### Crystals that contain potassium compared by band gap, maximum atomic spin moment and formation energy

For 8 crystals that contain potassium, the table gives the band gap, maximum atomic spin moment and formation energy as calculated with PBEsol in VASP.

```
crystal            band gap (eV)  max. spin moment of an atom (μB)  formation energy (eV/atom)
KNa2CoF6 (Fm-3m)            0.00                             3.105                      -2.223
KEuHfNbO6 (F-43m)           0.00                             6.571                      -3.054
K2Ni3SbO8 (R-3m)            0.00                             0.691                      -1.025
KMg9Co2 (P6/mmm)            0.00                             0.077                       0.140
KVSe2 (R3m)                 0.00                             1.935                      -0.858
KYCrO3 (Imm2)               0.00                             2.722                      -2.194
KCrSe2 (R3m)                0.85                             2.983                      -0.785
KGdS2 (R-3m)                1.80                             6.776                      -1.917
```

Crystals with a larger maximum atomic spin moment mostly have a lower formation energy. The tendency fails for KCrSe2 against K2Ni3SbO8: the maximum atomic spin moment of KCrSe2 is larger (2.983 μB versus 0.691 μB), and still its formation energy is higher (-0.785 eV/atom versus -1.025 eV/atom). The formation energy is highest for KMg9Co2 and lowest for KEuHfNbO6: 0.140 eV/atom against -3.054 eV/atom. The mean formation energy comes to -2.091 eV/atom for the 3 crystals that contain oxygen, against -1.129 eV/atom for the rest.